The following values of Poisson's ratio, bulk modulus, elastic constant C11 and lattice parameter a were calculated for 12 crystals of space group P6_3mc with MACE-MPA-0+D3(BJ), using MACE 0.3.16.

```json
[
  {"crystal": "WSeS", "Poisson's ratio": 0.21, "bulk modulus (GPa)": 60, "C11 (GPa)": 213.82, "a (Å)": 3.2131},
  {"crystal": "MoSeS", "Poisson's ratio": 0.26, "bulk modulus (GPa)": 71, "C11 (GPa)": 240.81, "a (Å)": 3.2230},
  {"crystal": "HfSiC2", "Poisson's ratio": 0.45, "bulk modulus (GPa)": 168, "C11 (GPa)": 218.55, "a (Å)": 3.3130},
  {"crystal": "MoTeSe", "Poisson's ratio": 0.27, "bulk modulus (GPa)": 49, "C11 (GPa)": 129.89, "a (Å)": 3.3990},
  {"crystal": "YGaCO", "Poisson's ratio": 0.29, "bulk modulus (GPa)": 145, "C11 (GPa)": 256.35, "a (Å)": 3.4050},
  {"crystal": "YAlCO", "Poisson's ratio": 0.25, "bulk modulus (GPa)": 156, "C11 (GPa)": 296.24, "a (Å)": 3.4302},
  {"crystal": "NbInC2", "Poisson's ratio": 0.35, "bulk modulus (GPa)": 115, "C11 (GPa)": 183.85, "a (Å)": 3.4840},
  {"crystal": "NbTlC2", "Poisson's ratio": 0.36, "bulk modulus (GPa)": 73, "C11 (GPa)": 122.36, "a (Å)": 3.5002},
  {"crystal": "YInCO", "Poisson's ratio": 0.30, "bulk modulus (GPa)": 116, "C11 (GPa)": 219.50, "a (Å)": 3.6032},
  {"crystal": "In2TeSe", "Poisson's ratio": 0.31, "bulk modulus (GPa)": 25, "C11 (GPa)": 49.79, "a (Å)": 4.1517},
  {"crystal": "ZnHgSe2", "Poisson's ratio": 0.37, "bulk modulus (GPa)": 53, "C11 (GPa)": 71.72, "a (Å)": 4.1671},
  {"crystal": "HgZnTe2", "Poisson's ratio": 0.35, "bulk modulus (GPa)": 45, "C11 (GPa)": 67.65, "a (Å)": 4.4752}
]
```

The bulk modulus and the elastic constant C11 generally rise together across the table. HfSiC2 and MoSeS run against this tendency: HfSiC2 has the higher bulk modulus (168 GPa against 71 GPa), yet its elastic constant C11 is lower (218.55 GPa against 240.81 GPa). NbTlC2 and WSeS form a further exception: NbTlC2 has the higher bulk modulus (73 GPa against 60 GPa), yet its elastic constant C11 is lower than that of WSeS (122.36 GPa against 213.82 GPa). For the 3 crystals that contain tellurium, the mean elastic constant C11 is 82.44 GPa. For the remaining crystals it is 202.58 GPa. In the series YAlCO 296.24 GPa, YGaCO 256.35 GPa, YInCO 219.50 GPa, one element is replaced by the next one down its group, and the elastic constant C11 falls at each step.